For 9 crystals that contain palladium, we calculated the maximum atomic spin moment, volume per atom and degree of spin polarisation near the Fermi level with r2SCAN, running VASP. Here is what came out.

```
crystal	structure	max. spin moment of an atom (μB)	volume per atom (Å³)	degree of spin polarisation (%)
Mn2CoPd	P4/mmm	3.7	13.4	26
MnFeNi3Pd3	P-4m2	4.0	12.9	46
Fe3Pd3Pt2	P-4m2	3.3	14.2	56
Fe2Ni3Pd2Pt	Pmm2	3.4	12.8	57
MnCoNi3Pd3	P-4m2	4.0	12.8	62
FeNi6Pd	P4/mmm	3.1	11.3	67
Ni3Pd	Fm-3m	0.8	11.9	72
Co2Ni2Pd	R-3m	2.0	11.7	74
Fe3PdN	Pm-3m	2.9	11.4	80
```

Of the crystals in the table, Fe3Pd3Pt2 has the largest volume per atom, at 14.2 Å³, and FeNi6Pd the smallest, at 11.3 Å³. Where the degree of spin polarisation near the Fermi level is higher, the volume per atom is usually smaller. A case that breaks the pattern is Co2Ni2Pd next to FeNi6Pd. Its degree of spin polarisation near the Fermi level is higher, 74 % compared with 67 %, and still its volume per atom is larger, 11.7 Å³ compared with 11.3 Å³. These calculations don't settle whether each crystal can be made. A few of them exist only on paper so far.